**Table of band gaps for crystals that contain germanium**

Listed here are 14 crystals that contain germanium with their band gaps. The values were calculated with WC, using Quantum ESPRESSO 7.5. Structural relaxation had been carried out earlier with r2SCAN. The mean atomic mass requires no calculation beyond the formula itself. Calculations of this kind do not show whether all of these crystals can be made, and some exist only on paper.

| crystal | structure | mean atomic mass (u) | band gap (eV) |
|---|---|---|---|
| SiGe | zinc blende | 50 | 0.48 |
| ScNiGe | P-62m | 59 | 0.00 |
| Mg2Si2GeO8 | C2/m | 23 | 3.35 |
| Si2GeC | P-4m2 | 35 | 0.00 |
| Si3Ge | P-4m2 | 39 | 0.24 |
| Mg2GeSnO6 | C2/m | 34 | 2.39 |
| BeAg2GeS4 | I-4 | 53 | 1.39 |
| TiGeO4 | P312 | 31 | 3.95 |
| HfTaGeO6 | Imm2 | 59 | 0.00 |
| GeSe2 | Pbcn | 77 | 0.00 |
| ScRhGe | P-62m | 73 | 0.00 |
| SiGe2SnO8 | P-1 | 35 | 1.84 |
| GeCO4 | F-43m | 25 | 3.50 |
| Ge4SnPb4C | R3m | 125 | 0.00 |

A mean band gap of 2.50 eV is found for the 6 crystals that contain oxygen, and one of 0.26 eV for the remainder. The mean atomic mass and the band gap broadly move in opposite directions: where the former is higher, the latter is usually smaller. One exception is BeAg2GeS4: its mean atomic mass of 53 u is higher than the 35 u of Si2GeC, but its band gap, 1.39 eV, is larger than that of Si2GeC, 0.00 eV.